For 6 crystals of three elements, the band gap and maximum atomic spin moment were calculated with PBE0 in the unnamed plane-wave code and are given in the table. Structure relaxation had been done separately with rVV10. Unlike the other columns, the mean atomic mass is not calculated but taken from the formula.

```
crystal	band gap (eV)	mean atomic mass (u)	max. spin moment of an atom (μB)
CoH2O2 (C2/m)	4.5	19	2.65
NiH2O2 (C2/m)	5.2	19	1.74
TiFeCl6 (R3)	2.5	40	3.60
TiGaCl6 (R3)	2.9	41	0.81
MnH2O2 (C2/m)	3.9	18	4.32
CdNiCl4 (C2/m)	5.1	52	1.71
```

As a tendency, the mean atomic mass and the maximum atomic spin moment move in opposite directions. TiFeCl6 and NiH2O2 are one exception to this tendency: TiFeCl6 has the higher mean atomic mass (40 u against 19 u), yet its maximum atomic spin moment is larger (3.60 μB against 1.74 μB). The values of maximum atomic spin moment span from 4.32 μB for MnH2O2 down to 0.81 μB for TiGaCl6.